Calculated minimum direct gap and mean nearest-neighbour distance of crystals that contain sulfur

The minimum direct gap and mean nearest-neighbour distance given here for 11 crystals that contain sulfur are calculated values (PBE, VASP).

| crystal | minimum direct gap (eV) | mean nearest-neighbour distance (Å) |
|---|---|---|
| Li2SO4 (P2_1/c) | 6.11 | 1.619 |
| MgZnS2 (P3m1) | 2.38 | 2.386 |
| Na2LiS3 (Amm2) | 1.65 | 2.472 |
| Mg3Cd3Se2S4 (P3m1) | 1.25 | 2.526 |
| ScAuSeS (R3m) | 1.14 | 2.657 |
| ScInS3 (Cm) | 1.11 | 2.537 |
| Zn3Cd2Se2S3 (R3m) | 0.68 | 2.436 |
| Zr3Hf2S10 (C2/m) | 0.65 | 2.567 |
| CuBiSCl2 (Cmcm) | 0.65 | 2.556 |
| GeSn4Te4S (R3m) | 0.35 | 2.983 |
| SnPb4SeS4 (R3m) | 0.26 | 2.992 |

For most pairs of crystals in the table, the one with the larger minimum direct gap has the smaller mean nearest-neighbour distance. Although the minimum direct gap of Mg3Cd3Se2S4 (1.25 eV) is larger than that of Zn3Cd2Se2S3 (0.68 eV), the mean nearest-neighbour distance of Mg3Cd3Se2S4 (2.526 Å) is larger than that of Zn3Cd2Se2S3 (2.436 Å). Li2SO4 has the largest minimum direct gap of all entries, 6.11 eV, while SnPb4SeS4 has the smallest minimum direct gap, 0.26 eV.